The table below lists the minimum direct gaps of 10 crystals of four elements, calculated with PBE+D4 in VASP. Prior to these calculations, the geometries were relaxed using another method, PBEsol. Unlike the other columns, the mean atomic mass is taken from the formula rather than from the calculations.

| crystal | structure | mean atomic mass (u) | minimum direct gap (eV) |
|---|---|---|---|
| Na2LiN3O6 | Imm2 | 15.91 | 2.328 |
| Li6HS2Cl | C2 | 14.22 | 3.941 |
| MgZnAl4O8 | F-43m | 23.26 | 4.509 |
| Ag6HS2Cl | C2 | 74.78 | 1.429 |
| MgZnCd2O4 | Pm | 47.31 | 0.587 |
| AlIn5AsP5 | P3m1 | 69.24 | 0.538 |
| LaIn2BiO6 | R32 | 67.35 | 2.103 |
| AlBBiAs | R3m | 80.42 | 0.264 |
| MgZn4Te2Se3 | R3m | 77.79 | 0.829 |
| Cu2HIO | Pnma | 54.20 | 0.649 |

Where a crystal has a larger minimum direct gap than another, its mean atomic mass is in most cases lower. An exception is found for Ag6HS2Cl and MgZnCd2O4: Ag6HS2Cl has the larger minimum direct gap of the two (1.429 eV against 0.587 eV), yet its mean atomic mass is higher (74.78 u against 47.31 u).

Likewise, for MgZn4Te2Se3 and AlIn5AsP5 the minimum direct gap is larger for MgZn4Te2Se3 (0.829 eV against 0.538 eV), while the mean atomic mass of MgZn4Te2Se3 is higher (77.79 u against 69.24 u). The smallest minimum direct gap is obtained for AlBBiAs (0.264 eV) and the largest minimum direct gap for MgZnAl4O8 (4.509 eV).